Band gap and formation energy of crystals that contain lanthanum

Each row of the table belongs to one of 19 crystals that contain lanthanum and gives band gap and formation energy, calculated with r2SCAN in VASP.

```
crystal      structure  band gap (eV)  formation energy (eV/atom)
ThLaZn4           Pmmm          0.000                     -0.3346
LaMg2             Immm          0.000                     -0.0837
LaGa3Cu           I4mm          0.000                     -0.6140
La2In         P6_3/mmc          0.000                     -0.4873
LaSc6InN8         C2/m          0.000                     -1.7192
LaS          rock salt          0.000                     -2.4529
La3Sn       Cu3Au type          0.000                     -0.5599
LaTe         rock salt          0.000                     -1.8445
La3Ti2N3O4       I-4m2          1.414                     -2.8317
LaScAl2O6        Fm-3m          2.138                     -3.4215
LaAl2Cu3O6        C2/m          2.250                     -2.2571
LiLaTi2O6       P4/mmm          2.455                     -3.3326
CaLa2S4          I-42d          2.549                     -2.5013
LaScAu2O4         C2/m          2.655                     -2.3857
BaLaAlO4          I4mm          3.160                     -3.3979
LaScAl2O6         Imm2          4.162                     -3.5688
LaLuYAlO6           R3          4.575                     -3.5745
NaLaHfSnO6         I-4          4.816                     -2.9984
LaScB2O6           R-3          5.300                     -3.3358
```

Crystals with a larger band gap mostly have a lower formation energy, though not without exceptions. Compare LaScAu2O4 with LaScAl2O6 (Fm-3m): LaScAu2O4 has the larger band gap, 2.655 eV against 2.138 eV, and still its formation energy (-2.3857 eV/atom) is higher than that of LaScAl2O6 (Fm-3m) (-3.4215 eV/atom).